# Volume per atom, band gap and density across crystals that contain oxygen

For 15 crystals that contain oxygen, the volume per atom, band gap and density were calculated with rVV10. The calculations were run in VASP 6.6.1, and the results are collected in the table below. The mean atomic mass is not a calculated result. It follows directly from the chemical formula.

<table>
<tr><th>crystal</th><th>structure</th><th>mean atomic mass (u)</th><th>volume per atom (Å³)</th><th>band gap (eV)</th><th>density (g/cm³)</th></tr>
<tr><td>Si2GeO6</td><td>C2</td><td>24.98</td><td>13.0</td><td>4.23</td><td>3.202</td></tr>
<tr><td>MnCrAl2Cl4O4</td><td>Fmm2</td><td>30.56</td><td>15.7</td><td>0.21</td><td>3.239</td></tr>
<tr><td>In2Ge2O5</td><td>P-3m1</td><td>50.54</td><td>14.0</td><td>0.33</td><td>6.005</td></tr>
<tr><td>SnPbO2</td><td>Cmc2_1</td><td>89.48</td><td>18.8</td><td>1.41</td><td>7.883</td></tr>
<tr><td>ReMoO6</td><td>Amm2</td><td>47.27</td><td>12.6</td><td>0.00</td><td>6.218</td></tr>
<tr><td>WMoO6</td><td>Amm2</td><td>46.97</td><td>12.8</td><td>0.15</td><td>6.080</td></tr>
<tr><td>GeSnO2</td><td>Pmn2_1</td><td>55.83</td><td>18.6</td><td>1.43</td><td>4.975</td></tr>
<tr><td>H9C14NO</td><td>P2_1/c</td><td>8.29</td><td>9.1</td><td>0.39</td><td>1.508</td></tr>
<tr><td>SnO</td><td>zinc blende</td><td>67.35</td><td>20.8</td><td>0.00</td><td>5.385</td></tr>
<tr><td>HfZnGe2O5</td><td>P3m1</td><td>52.12</td><td>15.1</td><td>0.21</td><td>5.721</td></tr>
<tr><td>NiCuH4O4</td><td>P-1</td><td>19.03</td><td>8.1</td><td>0.26</td><td>3.920</td></tr>
<tr><td>PtTeO</td><td>P3m1</td><td>112.89</td><td>17.4</td><td>0.00</td><td>10.751</td></tr>
<tr><td>InAuO2</td><td>P4/mmm</td><td>85.95</td><td>15.5</td><td>0.00</td><td>9.202</td></tr>
<tr><td>Nb2SO3</td><td>Pm</td><td>44.31</td><td>15.1</td><td>0.00</td><td>4.862</td></tr>
<tr><td>BPO4</td><td>I-4</td><td>17.63</td><td>10.6</td><td>6.98</td><td>2.753</td></tr>
</table>

Where the density is higher, the mean atomic mass is mostly higher too. ReMoO6 and SnO run against this tendency. ReMoO6 has the higher density (6.218 g/cm³ against 5.385 g/cm³), yet its mean atomic mass is lower (47.27 u against 67.35 u). Of the two, SnO is the less dense, although its atoms are heavier. The reason is that its atoms take up more room, with a volume per atom of 20.8 Å³ against 12.6 Å³ for ReMoO6. Density is the mean atomic mass divided by the volume per atom. The larger volume therefore outweighs the higher mass. The density ranges from 1.508 g/cm³ for H9C14NO to 10.751 g/cm³ for PtTeO.